This table collects calculated volume per atom and lattice parameter c for 17 crystals of space group R3 that contain oxygen, obtained with PET-OMAD-S+D3(BJ) in UPET 0.3.1. The mean atomic mass is given by the composition and needs no calculation.

| crystal | volume per atom (Å³) | c (Å) | mean atomic mass (u) |
|---|---|---|---|
| La3ScO6 | 16.914 | 16.3674 | 55.77 |
| MgCdSn2O6 | 11.869 | 14.2598 | 47.01 |
| LaSc2GaO6 | 11.852 | 14.2534 | 39.45 |
| Sc3InO6 | 11.623 | 14.1517 | 34.57 |
| Li2BiSbO6 | 11.426 | 14.0412 | 44.06 |
| Li2NbBiO6 | 11.242 | 13.9160 | 41.18 |
| NaLiNb2O6 | 11.083 | 13.7003 | 31.17 |
| NaLiTaNbO6 | 11.054 | 13.6669 | 39.98 |
| AlGaIn2O6 | 10.717 | 13.6365 | 42.23 |
| Li2BiAsO6 | 10.639 | 13.8725 | 39.38 |
| Li2VBiO6 | 10.492 | 13.6794 | 36.98 |
| NaLiTaVO6 | 10.346 | 13.3928 | 35.78 |
| Ga3InO6 | 10.262 | 13.5951 | 42.00 |
| Li2TaNbO6 | 10.229 | 13.7154 | 38.37 |
| Li2BiPO6 | 9.865 | 13.5577 | 34.98 |
| Al2GaInO6 | 9.555 | 13.2419 | 33.45 |
| Al3GaO6 | 8.714 | 13.0460 | 24.67 |

- The lattice parameter c ranges from 13.0460 Å for Al3GaO6 to 16.3674 Å for La3ScO6.
- Most crystals with a larger volume per atom also show a larger lattice parameter c.
- AlGaIn2O6 and Li2TaNbO6 are one exception to this tendency: AlGaIn2O6 has the larger volume per atom (10.717 Å³ against 10.229 Å³), yet its lattice parameter c is smaller (13.6365 Å against 13.7154 Å).
- A similar exception appears for NaLiNb2O6 relative to Li2BiAsO6. Its volume per atom is larger (11.083 Å³ against 10.639 Å³), while its lattice parameter c is smaller (13.7003 Å against 13.8725 Å).